Calculated maximum atomic spin moment and gap between filled and empty levels of point defects in crystals that contain aluminium

The table below lists the maximum atomic spin moment and gap between filled and empty levels of 11 point defects in crystals that contain aluminium, all calculated with PBE in CP2K. All crystal structures were first relaxed with a different method, namely r2SCAN, and then used in these calculations.

| crystal | crystal structure | defect | max. spin moment of an atom (μB) | gap between filled and empty levels (eV) |
|---|---|---|---|---|
| Sr6AlGaN6 | P-6 | Si-doped, cell of 28 atoms | 0.596 | 0.000 |
| NaAlTeS | Pmm2 | Sb-doped, cell of 32 atoms | 0.622 | 0.000 |
| Al3As2P | I-4m2 | Al-on-As antisite, cell of 30 atoms | 0.703 | 0.000 |
| AlIn5N6 | P3m1 | In vacancy (site 2 of 5), cell of 35 atoms | 0.876 | 0.017 |
| Al3B5N8 | Cm | Ge-doped, cell of 32 atoms | 0.477 | 0.036 |
| Al6Sb3AsP2 | Pmm2 | Ru-doped, cell of 48 atoms | 0.645 | 0.143 |
| AlIn2N3 | P3m1 | Al vacancy, cell of 23 atoms | 0.891 | 0.195 |
| LuAl2BiO6 | R3 | Sn-doped, cell of 40 atoms | 0.587 | 0.519 |
| YAlO3 | R32 | 25% Ti | 0.910 | 0.530 |
| LuAl3O6 | R3 | Al vacancy (site 1 of 3), cell of 39 atoms | 0.545 | 0.551 |
| ScAlGa4N6 | Cm | C-doped, cell of 36 atoms | 0.700 | 0.796 |

The maximum atomic spin moment spans a range from 0.477 μB for Ge-doped Al3B5N8 up to 0.910 μB for YAlO3 with 25% Ti. For the crystals at hand, the gap between filled and empty levels does not follow the maximum atomic spin moment in any recognisable way. The Al-on-As antisite in Al3As2P and C-doped ScAlGa4N6 have nearly the same maximum atomic spin moment, 0.703 μB and 0.700 μB, but clearly different gap between filled and empty levels: 0.000 eV for the Al-on-As antisite in Al3As2P and 0.796 eV for C-doped ScAlGa4N6.